For 19 crystals of three elements, the table gives the longitudinal speed of sound, maximum zone-centre phonon frequency without LO shift and mean nearest-neighbour distance as calculated with SevenNet-0 in SevenNet.

```
crystal          structure  longitudinal speed of sound (km/s)  max. phonon at Γ, no LO shift (cm⁻¹)  mean nearest-neighbour distance (Å)
Sc2SnO5               Cmcm                               7.152                                711.78                               2.0569
WMo2N3               P-3m1                               6.959                                709.59                               2.1866
Mg3Zr2O7            Cmc2_1                               7.261                                704.09                               2.0411
TaIrO4              Pmn2_1                               5.173                                679.69                               1.9702
Hf4WC5                R-3m                               5.731                                648.23                               2.2756
ZrHf3N4              P-6m2                               5.853                                629.80                               2.2716
Sc4InN5                R3m                               7.098                                626.34                               2.1188
InFeO3    cubic perovskite                               5.241                                596.58                               2.0830
Al4As3P               Amm2                               6.163                                372.14                               2.4277
Ni4Si3Ge            P2_1/m                               5.601                                353.60                               2.3121
ScAgS2                P3m1                               4.436                                315.27                               2.5327
FeCo3Ni3               R3m                               4.046                                311.20                               2.4462
Co3Ni3Ir               R3m                               5.600                                300.58                               2.4870
CdSnF4                R-3m                               4.368                                291.19                               2.4057
Co2NiPt               Pmmm                               5.256                                253.85                               2.4697
Pb3SeS2              P-3m1                               3.168                                220.58                               3.0271
InNi2Sb             Pmn2_1                               3.834                                207.01                               2.5875
NaAuHg               P-6m2                               2.083                                124.61                               2.9910
SnPb6Se7               R-3                               2.936                                121.76                               3.0841
```

Mg3Zr2O7 has the highest longitudinal speed of sound in the table, 7.261 km/s, and NaAuHg the lowest, 2.083 km/s. A higher maximum zone-centre phonon frequency without LO shift mostly goes with a higher longitudinal speed of sound in this table. The tendency does not hold for TaIrO4 and Al4As3P: TaIrO4 has the higher maximum zone-centre phonon frequency without LO shift, 679.69 cm⁻¹ against 372.14 cm⁻¹, but a lower longitudinal speed of sound, 5.173 km/s against 6.163 km/s. Averaged over the 3 crystals that contain nitrogen, the longitudinal speed of sound is 6.637 km/s, compared with 4.878 km/s for the rest.